Calculated work function and mean nearest-neighbour distance for sheets that contain sulfur

Below, the table shows the work function and mean nearest-neighbour distance of 6 sheets that contain sulfur, as we calculate them with optB86b-vdW in VASP.

| crystal | form | work function (eV) | mean nearest-neighbour distance (Å) |
|---|---|---|---|
| ReSnSe2S2 | single layer | 5.44 | 2.4769 |
| WS2 | single layer | 5.77 | 2.4140 |
| WSnSe2S2 | single layer | 5.82 | 2.4931 |
| MoSnSe2S2 | single layer | 5.88 | 2.4956 |
| TiSnSe3S | 3 layers | 5.88 | 2.5460 |
| VMoS4 | single layer | 6.10 | 2.3611 |

Of all the crystals here, VMoS4 shows the largest work function, at 6.10 eV, while ReSnSe2S2 shows the smallest work function, at 5.44 eV. For this set of crystals, knowing the mean nearest-neighbour distance tells us little about the work function.